Table of density of states near the Fermi level and maximum shift of a host atom for point defects in crystals that contain boron

The workflow computed density of states near the Fermi level and maximum shift of a host atom for 14 point defects in crystals that contain boron. It used PBEsol as the method and the unnamed code as the program. The results are collected in the following table.

| crystal | crystal structure | defect | DOS within 0.4 eV of the Fermi level (states/eV per atom) | max. shift of a host atom (Å) |
|---|---|---|---|---|
| HfB2 | P6/mmm | N interstitial, cell of 55 atoms | 0.1 | 0.46 |
| AlB5Sb6 | P3m1 | B vacancy (site 5 of 5), cell of 47 atoms | 0.2 | 0.11 |
| Lu2AlGaB8 | Amm2 | B vacancy (site 1 of 5), cell of 23 atoms | 0.2 | 0.23 |
| CaB3C3 | R3m | B vacancy, cell of 27 atoms | 0.2 | 0.85 |
| AlMoB | Cmcm | Al vacancy, cell of 29 atoms | 0.2 | 0.23 |
| TiNbB4 | P6/mmm | Nb-on-Ti antisite, cell of 54 atoms | 0.3 | 0.03 |
| RuB2 | Pmmn | B interstitial, cell of 25 atoms | 0.3 | 0.14 |
| NaPt3B | P6/mmm | B vacancy, cell of 29 atoms | 0.4 | 0.11 |
| ThRu2B2 | Fddd | Th vacancy, cell of 29 atoms | 0.4 | 0.12 |
| FeNiB2 | I-4m2 | B vacancy (site 2 of 2), cell of 31 atoms | 0.5 | 0.09 |
| CrB | Cmcm | H interstitial, cell of 25 atoms | 0.7 | 0.09 |
| ThRu3B2 | P6/mmm | Th vacancy, cell of 35 atoms | 0.7 | 0.55 |
| Co9Ge4B2 | I-42m | B interstitial, cell of 31 atoms | 0.9 | 1.09 |
| Fe2B | I4/mcm | Fe vacancy, cell of 23 atoms | 0.9 | 0.15 |

Of all crystals in the table, the B interstitial in Co9Ge4B2 has the largest maximum shift of a host atom, with 1.09 Å. The Nb-on-Ti antisite in TiNbB4 has the smallest, with 0.03 Å. In this table, the maximum shift of a host atom and the density of states near the Fermi level show no clear relation.